## Computed lattice parameter b and volume per atom of crystals of space group P-1

The table below covers 9 crystals of space group P-1. Its columns give the lattice parameter b and volume per atom. None of these values was measured. They come from HSE06 calculations in the unnamed code. Unlike the other columns, the mean atomic mass depends only on the formula.

| crystal | mean atomic mass (u) | b (Å) | volume per atom (Å³) |
|---|---|---|---|
| V2CuO6 | 29.05 | 5.068 | 13.1 |
| TaVO5 | 44.56 | 5.427 | 11.1 |
| Al3GaAs2P2 | 45.31 | 7.884 | 22.3 |
| Na4Ag5P3 | 60.35 | 7.259 | 32.9 |
| Ba2LaRuO6 | 61.06 | 6.008 | 15.5 |
| Al2AgAu | 89.70 | 6.572 | 17.0 |
| PdPt3Si4 | 100.50 | 6.632 | 14.8 |
| ZrTa8Nb | 163.17 | 5.532 | 18.5 |
| ZrHfPb4 | 183.09 | 6.107 | 25.0 |

Al3GaAs2P2 has the largest lattice parameter b in the table, at 7.884 Å. V2CuO6 has the smallest lattice parameter b, at 5.068 Å. Crystals with a larger volume per atom tend to have a larger lattice parameter b as well. Take ZrTa8Nb and PdPt3Si4. The volume per atom of ZrTa8Nb is larger, 18.5 Å³ against 14.8 Å³. But its lattice parameter b is smaller, 5.532 Å against 6.632 Å.